Calculated formation energy and effective electron mass of crystals that contain indium

The formation energy and effective electron mass shown below were not measured but calculated, with AM05 in SIESTA, for 7 crystals that contain indium. Keep in mind that this kind of calculation does not show whether all of these crystals can be made. Some of them are known only from theory.

| crystal | formation energy (eV/atom) | electron mass (mₑ) |
|---|---|---|
| Li2InRhO4 (P-3m1) | −1.33 | 0.625 |
| CaIn2Te4 (I-4) | −0.60 | 0.281 |
| ScAlIn2O6 (P-6m2) | −2.46 | 0.269 |
| GaInTeS2 (Cc) | −0.52 | 0.245 |
| AlGa2InO6 (Cm) | −2.01 | 0.245 |
| AlInO3 (C2/m) | −2.19 | 0.244 |
| In2TeS2 (I4_1md) | −0.47 | 0.236 |

Sorting the table by formation energy leaves the values of effective electron mass in no recognisable order, so the two appear unrelated in this set.